Results for films with (110) faces, band gap and net spin moment per atom

The table below lists the band gap and net spin moment per atom of 6 films with (110) faces, all calculated with r2SCAN+rVV10 in the unnamed plane-wave code. The geometries used here come from an earlier relaxation with r2SCAN.

```
crystal,crystal structure,film,band gap (eV),net moment per atom (μB)
TaCrO4(110),I4_1md,7.0 Å,1.74,0.50
Ba2FeBiO6(110),Fm-3m,8.7 Å,0.99,0.37
NbVO4(110),I4_1md,7.0 Å,0.47,0.33
TiAlAg2(110),P4/mmm,8.4 Å,0.00,0.39
FeAsSe(110),P2_1/c,11.8 Å,0.00,0.45
Al5CoRu4(110),P4/mmm,4.2 Å,0.00,0.41
```

TaCrO4(110) has the largest net spin moment per atom in the table at 0.50 μB, while NbVO4(110) has the smallest at 0.33 μB. Comparing the band gap with the net spin moment per atom row by row, no consistent pattern shows up.